For 8 crystals that contain zinc, the band gap and effective electron mass were calculated with PBEsol in Quantum ESPRESSO 7.5 and are given in the table. The crystal structures were relaxed beforehand with PBE. The mean atomic mass is not a calculated result. It follows from the formula.

| crystal | band gap (eV) | electron mass (mₑ) | mean atomic mass (u) |
|---|---|---|---|
| Zn2Cd2Te3Se (Pmm2) | 0.49 | 0.1 | 102.2 |
| Zn5Te3Se2 (R3m) | 0.41 | 0.1 | 86.8 |
| MgZn5Cd2Te8 (P3m1) | 0.79 | 0.1 | 99.8 |
| MgZn2SeS2 (P3m1) | 1.57 | 0.2 | 49.7 |
| InGaZnO4 (R3m) | 1.03 | 0.2 | 44.8 |
| ZnF2 (Pbcn) | 3.44 | 0.4 | 34.5 |
| Zn4PbS5 (I-4m2) | 1.22 | 0.7 | 62.9 |
| La2ZnO4 (Cmce) | 2.18 | 1.2 | 58.2 |

On the whole, sorting by band gap also sorts by effective electron mass, with some departures. An exception: MgZn2SeS2, with band gap 1.57 eV, has an effective electron mass of 0.2 mₑ, while Zn4PbS5, with band gap 1.22 eV, has 0.7 mₑ. So MgZn2SeS2 has the larger band gap, but its effective electron mass is smaller. The 3 crystals that contain tellurium have a mean effective electron mass of 0.1 mₑ, the others one of 0.5 mₑ.